**Table of mean nearest-neighbour distance, density and lattice parameter c for crystals of space group I-42m**

For each of 7 crystals of space group I-42m, the table gives the mean nearest-neighbour distance, density and lattice parameter c as calculated with MS0 in VASP.

| crystal | mean nearest-neighbour distance (Å) | density (g/cm³) | c (Å) |
|---|---|---|---|
| Cu3PS4 | 2.159 | 4.24 | 10.211 |
| Ag3PS4 | 2.246 | 4.61 | 10.835 |
| NaInCd2Se4 | 2.645 | 4.72 | 11.919 |
| InCd2CuSe4 | 2.508 | 5.59 | 12.039 |
| InCd2AgSe4 | 2.629 | 5.56 | 12.092 |
| InCd2AuSe4 | 2.610 | 6.29 | 12.112 |
| TlAgHg2Te4 | 2.776 | 7.43 | 13.002 |

TlAgHg2Te4 has the largest lattice parameter c in the table, 13.002 Å. The smallest is that of Cu3PS4, 10.211 Å. The table shows a broad positive relation between density and lattice parameter c: a higher density usually accompanies a larger lattice parameter c.

Counter to this, InCd2CuSe4 combines a higher density than InCd2AgSe4 (5.59 g/cm³ against 5.56 g/cm³) with a smaller lattice parameter c (12.039 Å against 12.092 Å). The lattice parameter c increases steadily down the group: InCd2CuSe4 12.039 Å, InCd2AgSe4 12.092 Å, InCd2AuSe4 12.112 Å. Whether each of these crystals can actually be made is not determined by such calculations, and some are known only on paper.